Computed ionisation energy, minimum direct gap and electron affinity for films that contain zinc

The table lists ionisation energy, minimum direct gap and electron affinity for 6 films that contain zinc, all calculated with PBE+D3(BJ) in GPAW. All structures come from an earlier relaxation with LDA, a different method.

| crystal | crystal structure | film | ionisation energy (eV) | minimum direct gap (eV) | electron affinity (eV) |
|---|---|---|---|---|---|
| ZnSnP2(110) | I-42d | 7.9 Å | 5.1 | 1.13 | 4.47 |
| MgZn2TeS2(010) | – | 12 Å, Te at the surface | 4.5 | 1.27 | 3.24 |
| ZnCdSe2(11-20) | R3m | 8.1 Å | 5.7 | 1.69 | 3.96 |
| ZnCdHgS3(010) | Imm2 | 4.0 Å | 5.6 | 1.94 | 3.64 |
| MgZn2SeS2(010) | – | 12 Å, Se at the surface | 5.6 | 2.31 | 3.30 |
| MgZn2S3(010) | – | 12 Å, S at the surface | 6.0 | 2.74 | 3.25 |

Crystals with a higher ionisation energy mostly have a larger minimum direct gap as well, though not without exceptions. Compare ZnCdSe2(11-20) with MgZn2SeS2(010): ZnCdSe2(11-20) has the higher ionisation energy, 5.7 eV against 5.6 eV, and still its minimum direct gap (1.69 eV) is smaller than that of MgZn2SeS2(010) (2.31 eV). Looking at the ionisation energy alone, the range runs from 4.5 eV for MgZn2TeS2(010) to 6.0 eV for MgZn2S3(010).